Films with (111) faces: calculated density of states near the Fermi level and maximum atomic spin moment

Below we give the density of states near the Fermi level and maximum atomic spin moment for 6 films with (111) faces, as calculated with HSE06 in the unnamed plane-wave code. A preceding relaxation with PBEsol provides the crystal structures used here.

| crystal | film | DOS within 0.2 eV of the Fermi level (states/eV per atom) | max. spin moment of an atom (μB) |
|---|---|---|---|
| Zn2Co3Pt15(111) | 11 Å, Zn at the surface | 0.5 | 2.534 |
| Ti2Co3Pt15(111) | 11 Å, Ti at the surface | 0.6 | 2.533 |
| Fe2Co3Pt15(111) | 11 Å, Fe at the surface | 0.5 | 3.779 |
| Mn4Fe4N(111) | 8 Å, Fe at the surface | 0.3 | 3.556 |
| Mn8N(111) | 8 Å, Mn at the surface | 0.2 | 3.985 |
| CoPt3(111) | 11 Å, Co at the surface | 0.5 | 2.515 |

With 3.985 μB, Mn8N(111) reaches the largest maximum atomic spin moment of the set. CoPt3(111) marks the other end with 2.515 μB. A higher density of states near the Fermi level mostly goes with a smaller maximum atomic spin moment in this set. One exception is Ti2Co3Pt15(111): its density of states near the Fermi level is higher than that of CoPt3(111) (0.6 states/eV per atom against 0.5 states/eV per atom), yet its maximum atomic spin moment is larger (2.533 μB against 2.515 μB).